Table of crystals of four elements with maximum atomic spin moments

Below are 11 crystals of four elements. The columns give their maximum atomic spin moments. These values come from r2SCAN calculations in VASP 6.6.1. The mean atomic mass is a property of the formula. The calculations do not produce it.

| crystal | structure | mean atomic mass (u) | max. spin moment of an atom (μB) |
|---|---|---|---|
| Co3NiCu8Ag4 | P3m1 | 73.5 | 2.07 |
| MnFe2Co2Ni7 | P2/m | 57.9 | 3.52 |
| Ti2TaNbO8 | C222 | 41.5 | 0.57 |
| Ba2FeBiO6 | Fm-3m | 63.5 | 2.92 |
| BaRu2PbO6 | I-42m | 64.3 | 1.40 |
| TaIr2MoSi2 | Pmc2_1 | 119.6 | 0.67 |
| Rb2CuBr2Cl2 | Cmce | 66.5 | 0.52 |
| Hf6NbVN8 | P2/m | 82.9 | 1.95 |
| Ti2NbMoO8 | C2/m | 34.4 | 2.15 |
| SrMnNiAs2 | I-4m2 | 70.2 | 3.65 |
| Mn2Zn4FePt | Pmmm | 77.8 | 3.77 |

- Mn2Zn4FePt has the largest maximum atomic spin moment in the table, at 3.77 μB. Rb2CuBr2Cl2 has the smallest, at 0.52 μB.
- The mean atomic mass does not follow the maximum atomic spin moment in any clear way here.
- The 3 crystals that contain manganese have a mean maximum atomic spin moment of 3.65 μB. The remaining crystals average 1.53 μB.